Mean nearest-neighbour distance and density of states near the Fermi level of films that contain titanium

Each of the 8 films that contain titanium in the table was calculated with PBE in SIESTA, and the table gives the resulting mean nearest-neighbour distance and density of states near the Fermi level.

<table>
<tr><th>crystal</th><th>crystal structure</th><th>film</th><th>mean nearest-neighbour distance (Å)</th><th>DOS within 0.2 eV of the Fermi level (states/eV per atom)</th></tr>
<tr><td>TiN(001)</td><td>rock salt</td><td>6.4 Å</td><td>2.0673</td><td>0.400</td></tr>
<tr><td>Ti2Al3Ru5(110)</td><td>–</td><td>11 Å, Ti at the surface</td><td>2.5838</td><td>0.703</td></tr>
<tr><td>TiB(001)</td><td>Pnma</td><td>9.1 Å</td><td>2.0352</td><td>0.721</td></tr>
<tr><td>TiCu(101)</td><td>P4/nmm</td><td>11.1 Å</td><td>2.5811</td><td>0.887</td></tr>
<tr><td>Ti2Al3Co(010)</td><td>–</td><td>12 Å, Co at the surface</td><td>2.6410</td><td>0.922</td></tr>
<tr><td>Ti2O(11-20)</td><td>CdI2 type</td><td>6.0 Å</td><td>2.0377</td><td>0.997</td></tr>
<tr><td>TiSi(001)</td><td>Pnma</td><td>5.0 Å</td><td>2.4891</td><td>1.248</td></tr>
<tr><td>Ti4Ni3Mo2(111)</td><td>–</td><td>10 Å, Mo at the surface</td><td>2.4463</td><td>1.448</td></tr>
</table>

Within this set, there is no evident tendency linking density of states near the Fermi level with mean nearest-neighbour distance. The density of states near the Fermi level ranges from 0.400 states/eV per atom for TiN(001) to 1.448 states/eV per atom for Ti4Ni3Mo2(111).